## A table of distance to the site's neighbours and change in volume per atom for arsenic-doped crystals

Here we look at 9 arsenic-doped crystals. Their distance to the site's neighbours and change in volume per atom, given in the table, come from calculations with PET-OMat-S carried out in UPET.

\begin{tabular}{lrrrr}
\hline
crystal & crystal structure & defect & mean distance to neighbours (Å) & change in volume (\%) \\
\hline
Al2GaN3 & P3m1 & As-doped, cell of 24 atoms & 2.2429 & 7.6 \\
In2Si2O7 & C2/m & As-doped, cell of 44 atoms & 2.2518 & 3.7 \\
AlGa2N3 & P3m1 & As-doped, cell of 36 atoms & 2.3114 & 4.7 \\
Zn2SeS & P3m1 & As-doped, +1\% biaxial strain in the (0001) plane, cell of 36 atoms & 2.3962 & 0.7 \\
BaScCuSe3 & Cmcm & As-doped, cell of 36 atoms & 2.4080 & 0.2 \\
ZnCr2S4 & spinel & As-doped, cell of 28 atoms & 2.4432 & 0.7 \\
Si7Ge9 & P3m1 & As-doped, cell of 48 atoms & 2.4890 & 0.1 \\
HfGeO4 & P6\_3mc & As-doped, cell of 36 atoms & 2.5561 & -3.5 \\
NiRuSi2 & P2\_1 & As-doped, cell of 32 atoms & 2.6873 & 1.0 \\
\hline
\end{tabular}

The distance to the site's neighbours is largest for As-doped NiRuSi2, at 2.6873 Å, and smallest for As-doped Al2GaN3, at 2.2429 Å. If we order the crystals by distance to the site's neighbours, the change in volume per atom mostly decreases along the list, so a larger distance to the site's neighbours tends to come with a smaller change in volume per atom. A case that runs against it is As-doped NiRuSi2, whose distance to the site's neighbours of 2.6873 Å exceeds the 2.4080 Å of As-doped BaScCuSe3, while its change in volume per atom of 1.0 % is larger than the value for As-doped BaScCuSe3, 0.2 %.